We worked through 15 crystals that contain hafnium in SevenNet 0.13.0, computing the longitudinal speed of sound and Debye temperature of each with SevenNet-0, and the results went into the table below. Calculations of this sort did not show which of these crystals can be made, and some of them have only ever existed on paper.

```json
[
  {"crystal": "ZrHfTi6N8", "structure": "Amm2", "longitudinal speed of sound (km/s)": 8.061, "elastic Debye temperature (K)": 655.83},
  {"crystal": "Zr6Hf4VAlN12", "structure": "C2", "longitudinal speed of sound (km/s)": 6.509, "elastic Debye temperature (K)": 469.98},
  {"crystal": "HfNbO4", "structure": "Pc", "longitudinal speed of sound (km/s)": 5.794, "elastic Debye temperature (K)": 443.12},
  {"crystal": "Hf6TaNbC8", "structure": "C2/m", "longitudinal speed of sound (km/s)": 6.107, "elastic Debye temperature (K)": 492.76},
  {"crystal": "Hf2Ti2NbC5", "structure": "Imm2", "longitudinal speed of sound (km/s)": 7.221, "elastic Debye temperature (K)": 598.93},
  {"crystal": "Zr3Hf2NbZn6", "structure": "Cmm2", "longitudinal speed of sound (km/s)": 3.262, "elastic Debye temperature (K)": 156.95},
  {"crystal": "HfNbO4", "structure": "I4_1/amd", "longitudinal speed of sound (km/s)": 6.083, "elastic Debye temperature (K)": 443.54},
  {"crystal": "Sr3HfSn2O9", "structure": "P4/mmm", "longitudinal speed of sound (km/s)": 6.320, "elastic Debye temperature (K)": 494.74},
  {"crystal": "Sr2HfTaO6", "structure": "P4/mmm", "longitudinal speed of sound (km/s)": 5.837, "elastic Debye temperature (K)": 425.93},
  {"crystal": "HfSiGeSnO8", "structure": "Imm2", "longitudinal speed of sound (km/s)": 7.346, "elastic Debye temperature (K)": 610.57},
  {"crystal": "MgHfZnSnO6", "structure": "R3", "longitudinal speed of sound (km/s)": 6.148, "elastic Debye temperature (K)": 479.32},
  {"crystal": "Zr3HfO8", "structure": "P1", "longitudinal speed of sound (km/s)": 6.380, "elastic Debye temperature (K)": 503.75},
  {"crystal": "BaHfSnPbO6", "structure": "P4/mmm", "longitudinal speed of sound (km/s)": 5.571, "elastic Debye temperature (K)": 423.61},
  {"crystal": "ZrHfGe2O8", "structure": "Pm", "longitudinal speed of sound (km/s)": 5.005, "elastic Debye temperature (K)": 400.40},
  {"crystal": "La2HfPbO6", "structure": "R-3", "longitudinal speed of sound (km/s)": 4.177, "elastic Debye temperature (K)": 289.84}
]
```

As a tendency rather than a strict rule, the crystals with the higher longitudinal speeds of sound also had the higher Debye temperatures. An exception we marked was Zr6Hf4VAlN12. Its longitudinal speed of sound of 6.509 km/s was higher than the 6.107 km/s of Hf6TaNbC8, but its Debye temperature of 469.98 K came out lower than the 492.76 K of Hf6TaNbC8. Looking down the longitudinal speed of sound column, ZrHfTi6N8 came out on top with 8.061 km/s, while Zr3Hf2NbZn6 was at the other end with 3.262 km/s.